This table records the density, volume per atom and band gap calculated for 10 crystals that contain oxygen. The unnamed code was used with PBE throughout. The column of mean atomic mass was derived from the formulas alone.

```
crystal    structure  density (g/cm³)  mean atomic mass (u)  volume per atom (Å³)  band gap (eV)
MgZnO2        P4/mmm             5.10                    30                 9.904            1.5
Hf3WO8            P1            10.18                    71                11.515            0.0
Mg2SnO4       spinel             4.71                    33                11.646            1.9
Ti2Sn3O10       Cmm2             5.73                    41                11.813            1.8
BaHfTi2O6     P4/mmm             6.98                    51                12.078            0.0
Hf3SnO8         Immm             8.45                    65                12.810            2.6
La2ZrHfO7       Imma             6.87                    60                14.493            4.1
ZnCd2O3         Imm2             6.16                    56                15.202            0.0
La4CuPdO8       C2/m             6.57                    61                15.407            0.0
V2O5            R-3m             2.40                    26                17.942            2.0
```

The largest volume per atom in the table, 17.942 Å³, was found for V2O5. The smallest, 9.904 Å³, was found for MgZnO2. The volume per atom and the band gap appeared unrelated across the table. Band gaps calculated with PBE are usually smaller than measured ones.